### Computed effective electron mass, band gap and volume per atom for crystals that contain oxygen

We ran PBE+U+D3(BJ)-ATM calculations in the unnamed plane-wave code for 11 crystals that contain oxygen. The table shows the resulting effective electron mass, band gap and volume per atom.

```
crystal	electron mass (mₑ)	band gap (eV)	volume per atom (Å³)
BaSc2ZrO6 (R32)	0.697	3.11	13.2
ZrGeO4 (P4/nbm)	1.077	3.56	10.4
ZnSn3O4 (I4mm)	0.347	1.30	17.2
BaSc2HfO6 (R32)	0.512	2.87	13.2
ScAlCu2O4 (P-3m1)	0.538	2.39	11.5
HfTiSiSnO8 (I-4m2)	0.890	2.68	11.5
BaSc2TiO6 (R32)	1.068	2.22	13.2
ScInCu2O4 (P-3m1)	0.428	1.31	13.4
Hf2SiSnO8 (I-4m2)	0.548	3.45	12.1
Ti2SiSnO8 (I-4m2)	1.257	2.48	11.0
BaSc2SnO6 (R32)	0.412	1.25	13.5
```

In most cases, the crystal with the larger volume per atom has the smaller effective electron mass. BaSc2TiO6 and ScAlCu2O4 break the trend. With 13.2 Å³, the volume per atom of BaSc2TiO6 is larger than the 11.5 Å³ of ScAlCu2O4. The effective electron mass of BaSc2TiO6 is larger, though: 1.068 mₑ against 0.538 mₑ. Compare BaSc2TiO6 and ScInCu2O4. Their volume per atom is almost the same, 13.2 Å³ and 13.4 Å³, but the effective electron mass differs: 1.068 mₑ against 0.428 mₑ. The largest effective electron mass is found for Ti2SiSnO8 (1.257 mₑ), the smallest effective electron mass for ZnSn3O4 (0.347 mₑ).